This section collects formation energy and net spin moment per atom for 7 crystals that contain chromium. The values are results of PBEsol calculations carried out with VASP. Unlike the other columns, the mean atomic mass is taken from the formula and not from the calculations.

| crystal | formation energy (eV/atom) | mean atomic mass (u) | net moment per atom (μB) |
|---|---|---|---|
| Cr2F5 (C2/c) | -2.407 | 28 | 1.000 |
| MgCr2O4 (spinel) | -2.263 | 27 | 0.857 |
| V2MnCrO7 (C2) | -2.156 | 29 | 0.818 |
| CrInBr3 (P2_1/c) | -0.707 | 81 | 0.800 |
| CrIn2FeCu4 (R-3m) | 0.189 | 74 | 0.792 |
| TiCrCuSe4 (Ima2) | -0.701 | 68 | 0.424 |
| CrReTe6 (P4/m) | 0.320 | 125 | 0.210 |

Of all entries, CrReTe6 shows the smallest net spin moment per atom, 0.210 μB, and Cr2F5 the largest, 1.000 μB. The formation energy and the net spin moment per atom tend to move in opposite directions: a higher formation energy usually comes with a smaller net spin moment per atom. Against this trend, CrIn2FeCu4 has a higher formation energy than TiCrCuSe4 (0.189 eV/atom versus -0.701 eV/atom), and still the net spin moment per atom of CrIn2FeCu4 is larger: 0.792 μB against 0.424 μB.